## Calculated band gap, electron affinity and ionisation energy of films with (11-20) faces

For 8 films with (11-20) faces, the table lists band gap, electron affinity and ionisation energy. These are calculated values, obtained with HSE06@PBE in GPAW. Bear in mind that the structures were relaxed with a different method, PBEsol, before these runs.

| crystal | crystal structure | film | band gap (eV) | electron affinity (eV) | ionisation energy (eV) |
|---|---|---|---|---|---|
| YAlO3(11-20) | P3m1 | 9.9 Å | 5.011 | 2.171 | 7.2 |
| Al3InN4(11-20) | P3m1 | 4.8 Å | 2.265 | 3.814 | 6.1 |
| InN(11-20) | – | 7 Å, In at the surface | 1.057 | 4.917 | 6.0 |
| Al2GaInP4(11-20) | P3m1 | 9.8 Å | 2.237 | 3.674 | 5.9 |
| LaAlH6(11-20) | R-3m | 6.4 Å | 3.451 | 2.436 | 5.9 |
| MgSiN2(11-20) | P3m1 | 9.3 Å | 3.052 | 2.538 | 5.6 |
| B2PN(11-20) | R3m | 7.2 Å | 1.046 | 4.369 | 5.4 |
| NaLaO2(11-20) | R-3m | 7.3 Å | 3.717 | 1.086 | 4.8 |

Of all the crystals here, YAlO3(11-20) has the largest band gap (5.011 eV) and B2PN(11-20) the smallest (1.046 eV). On the whole, crystals with a larger band gap have a smaller electron affinity, though not without exceptions. Take YAlO3(11-20) and NaLaO2(11-20), which do not fit: the band gap of YAlO3(11-20) is larger (5.011 eV, against 3.717 eV for NaLaO2(11-20)), whilst its electron affinity is larger (2.171 eV, against 1.086 eV). If you take the 4 crystals that contain nitrogen, their mean band gap comes to 1.855 eV, against 3.604 eV for the remainder.